The table below gives the birefringence, maximum zone-centre phonon frequency without LO shift and static permittivity for 12 crystals that contain cadmium, all of them calculated with PBE in VASP.

\begin{tabular}{lrrrr}
\hline
crystal & structure & birefringence, extraordinary less ordinary index & max. phonon at Γ, no LO shift (cm⁻¹) & static relative permittivity \\
\hline
MgCdC2O6 & R-3 & -0.231 & 1387 & 8 \\
CdCO3 & R-3c & -0.254 & 1354 & 10 \\
Li6CdO4 & P4\_2/nmc & -0.057 & 640 & 20 \\
Mg3CdF8 & Pm-3m & 0.000 & 473 & 13 \\
Zn3CdF8 & Pm-3m & 0.000 & 447 & 17 \\
CdF2 & P4\_2/mnm & 0.042 & 431 & 7 \\
Al2CdS4 & spinel & 0.000 & 414 & 12 \\
Sr3CdF8 & Pm-3m & 0.000 & 351 & 9 \\
Sc2CdS4 & I-4 & 0.021 & 339 & 9 \\
CaCdF4 & R-3m & -0.006 & 323 & 9 \\
CdPbF4 & R-3m & 0.025 & 317 & 18 \\
CdSnF4 & R-3m & 0.032 & 309 & 45 \\
\hline
\end{tabular}

Crystals with a higher birefringence tend to have a lower maximum zone-centre phonon frequency without LO shift, although the trend is not strict. The trend breaks down for CdF2 relative to CaCdF4. Its birefringence is higher, at 0.042 against -0.006, but its maximum zone-centre phonon frequency without LO shift is higher, at 431 cm⁻¹ against 323 cm⁻¹. Splitting the table, the 3 crystals that contain oxygen average 1127 cm⁻¹ in maximum zone-centre phonon frequency without LO shift, while the others average 378 cm⁻¹. The calculated maximum zone-centre phonon frequency without LO shift is lowest for CdSnF4, with 309 cm⁻¹, and highest for MgCdC2O6, with 1387 cm⁻¹.